### Sheets that contain selenium: work function, layer spacing and mean nearest-neighbour distance

This record gives calculated work function, layer spacing and mean nearest-neighbour distance for 8 sheets that contain selenium. The calculations were run in VASP 6.6.1 with rev-vdW-DF2.

| crystal | form | work function (eV) | layer spacing (Å) | mean nearest-neighbour distance (Å) |
|---|---|---|---|---|
| CuSe | 2 layers | 5.74 | 5.4550 | 2.4354 |
| TaSnSe4 | 2 layers | 5.61 | 6.0336 | 2.6096 |
| GeSe2 | 2 layers | 5.76 | 6.0493 | 2.5853 |
| HfSnSe4 | 3 layers | 6.03 | 6.1988 | 2.6935 |
| ZrSnSe4 | 2 layers | 6.07 | 6.2054 | 2.7020 |
| NbSe2 | 2 layers | 5.80 | 6.2643 | 2.6057 |
| TiSe2 | parallel, Se over Ti | 5.52 | 6.2748 | 2.5544 |
| NbMoSe4 | 2 layers | 5.75 | 6.3455 | 2.5584 |

The layer spacing and the work function appeared unrelated for this set.